Below are refractive index at 193 nm, volume per atom, reflectance at 589 nm and minimum direct gap for 8 crystals that contain fluorine. All numbers come from HSE06 calculations run in VASP 6.6.1.

```
crystal,refractive index at 193 nm,volume per atom (Å³),reflectance at 589 nm (%),minimum direct gap (eV)
VTlF8 (Amm2),1.83,13.649,7,4.191
CaF2 (fluorite),1.49,13.691,3,9.581
NbTlF8 (Amm2),1.87,13.966,5,4.291
TlSbF8 (Amm2),1.66,14.042,4,3.471
NaCdF3 (cubic perovskite),1.61,16.942,2,6.471
KCdF3 (cubic perovskite),1.56,17.365,3,6.848
RbCdF3 (cubic perovskite),1.60,17.707,3,6.782
CsCdF3 (cubic perovskite),1.71,18.433,4,6.513
```

Crystals with a higher reflectance at 589 nm mostly have a higher refractive index at 193 nm as well, though not in every case. Compare CaF2 with NaCdF3. The reflectance at 589 nm of CaF2 is 3 %, that of NaCdF3 2 %, and yet the refractive index at 193 nm of CaF2 (1.49) is lower than that of NaCdF3 (1.61). The refractive index at 193 nm ranges from 1.49 for CaF2 to 1.87 for NbTlF8. Mean refractive index at 193 nm: 1.79 for the 3 crystals that contain thallium, 1.59 for all others. In NaCdF3 1.61, KCdF3 1.56, RbCdF3 1.60, CsCdF3 1.71, only one element changes, moving down its group, but the refractive index at 193 nm neither rises nor falls throughout.